## Crystals of space group Pm that contain phosphorus compared by formation energy, minimum optical phonon frequency and maximum zone-centre phonon frequency without LO shift

The values of formation energy, minimum optical phonon frequency and maximum zone-centre phonon frequency without LO shift in this table are calculated, not measured. They come from PET-OMat-S runs in UPET 0.3.1 for 9 crystals of space group Pm that contain phosphorus.

```
crystal,formation energy (eV/atom),min. optical phonon at Γ (cm⁻¹),"max. phonon at Γ, no LO shift (cm⁻¹)"
Al4PN3,-1.024,166.75,704.31
Ta2VMoP4,-0.734,107.89,418.04
Al3BP2N2,-0.702,150.05,830.14
Zr4Sb5P3,-0.586,66.78,328.39
AlGa5As5P,-0.372,53.80,390.59
Ga2AsP,-0.367,55.55,346.87
In2AsP,-0.226,41.20,302.91
In3BAs2P2,0.070,-89.58,550.63
Si3Ge3P8,0.118,-136.82,511.42
```

In this table, the minimum optical phonon frequency tends to be lower where the formation energy is higher. Al3BP2N2 has a higher formation energy than Ta2VMoP4, at -0.702 eV/atom against -0.734 eV/atom. Yet its minimum optical phonon frequency is higher, at 150.05 cm⁻¹ against 107.89 cm⁻¹. The formation energy is highest for Si3Ge3P8, with 0.118 eV/atom. It is lowest for Al4PN3, with -1.024 eV/atom. Phonon frequencies with a minus sign are imaginary frequencies. The presence of an imaginary frequency indicates that the structure is not stable in its current form.